Crystals that contain germanium, band gap and effective hole mass

Calculated band gap and effective hole mass for 7 crystals that contain germanium (LDA, GPAW). Geometries: taken from a prior relaxation with rev-vdW-DF2.

| crystal | structure | band gap (eV) | hole mass (mₑ) |
|---|---|---|---|
| GeSnF4 | P4/nmm | 2.7 | 1.6 |
| GePbO2 | P4mm | 1.0 | 1.1 |
| Ga2Ge2O5 | P-3m1 | 0.7 | 1.0 |
| GeSnO2 | Cmc2_1 | 1.4 | 1.0 |
| GeSnS2 | Cmc2_1 | 0.7 | 0.3 |
| Ge4TeSeS2 | Pc | 0.6 | 0.3 |
| YGe2SbTe5 | P3m1 | 0.5 | 0.2 |

In crystals whose band gap is larger, the effective hole mass is mostly larger. Compare GeSnO2 with GePbO2: GeSnO2 has the larger band gap (1.4 eV against 1.0 eV) but the smaller effective hole mass (1.0 mₑ against 1.1 mₑ). Averaged over the 3 crystals that contain tin, the band gap is 1.6 eV. The remaining crystals average 0.7 eV.